For 10 point defects in crystals that contain aluminium, we calculated the defect formation energy, outward shift of the neighbours and gap between filled and empty levels with r2SCAN, using the unnamed plane-wave code. The results are collected in the table below.

| crystal | crystal structure | defect | defect formation energy (eV) | mean outward shift of neighbours (Å) | gap between filled and empty levels (eV) |
|---|---|---|---|---|---|
| MgAlInO4 | R3m | Al vacancy, cell of 27 atoms | 12.38 | 0.191 | 0.00 |
| Al2CoO4 | spinel | O vacancy, cell of 55 atoms | 6.43 | -0.077 | 1.51 |
| Sc3Al2GaN6 | R3 | N vacancy (site 2 of 4), cell of 23 atoms | 4.61 | -0.056 | 0.48 |
| Al5Ga2InAs2P6 | P1 | P vacancy (site 3 of 6), cell of 31 atoms | 4.39 | 0.018 | 0.00 |
| GaAlP2 | P3m1 | P-on-Al antisite, cell of 36 atoms | 3.42 | 0.027 | 0.36 |
| AlIn3P4 | P-43m | P-on-In antisite, cell of 32 atoms | 2.84 | -0.091 | 0.53 |
| Al2In2BiP3 | Pm | Bi-on-In antisite (next to 1 Bi and 3 P), cell of 32 atoms | 1.93 | 0.191 | 0.50 |
| AlGa3In3Sb7 | R3m | In-on-Ga antisite (site 2 of 3), cell of 42 atoms | -0.08 | 0.129 | 0.00 |
| Al2SbAs | P3m1 | As-on-Sb antisite (site 3 of 3), cell of 48 atoms | -0.77 | -0.132 | 0.93 |
| Al2Ga2SbAs3 | Amm2 | As-on-Sb antisite, cell of 48 atoms | -0.86 | -0.138 | 0.83 |

In general, the gap between filled and empty levels is smaller where the outward shift of the neighbours is larger, with some exceptions. An example that departs from the trend is the Bi-on-In antisite in Al2In2BiP3. Its outward shift of the neighbours of 0.191 Å lies above the 0.018 Å of the P vacancy in Al5Ga2InAs2P6, yet its gap between filled and empty levels is larger: 0.50 eV against 0.00 eV. The 5 crystals that contain indium have a mean gap between filled and empty levels of 0.21 eV, the others one of 0.82 eV. Only neutral defects are considered, and the pure elements serve as the source and sink for the exchanged atoms.